Calculated band gaps of crystals of space group P2_1/c

Using GPAW 26.7.0 with PBE, the band gaps were calculated for 7 crystals of space group P2_1/c, and the results are gathered in the table. We used crystal structures relaxed earlier with PBEsol. Only the mean atomic mass is not computed here. It is fixed by the formula of each crystal.

```
crystal  mean atomic mass (u)  band gap (eV)
CsHSO4                  32.85          5.793
KHSO4                   19.45          5.747
RbHSO4                  26.08          5.747
MgAlPO5                 20.28          5.103
TiSnO4                  38.43          1.954
TaMoO4                  56.82          0.000
MgPdTe4                106.85          0.000
```

Taken as a group, the 3 crystals that contain sulfur show a mean band gap of 5.762 eV. For the remaining crystals the mean is 1.764 eV. Broadly, crystals with a larger band gap tend to have a lower mean atomic mass. Not every crystal follows this pattern. Compare CsHSO4 and MgAlPO5, whose band gap values are 5.793 eV and 5.103 eV, respectively. Although the band gap of CsHSO4 is larger, its mean atomic mass (32.85 u) is higher than that of MgAlPO5 (20.28 u).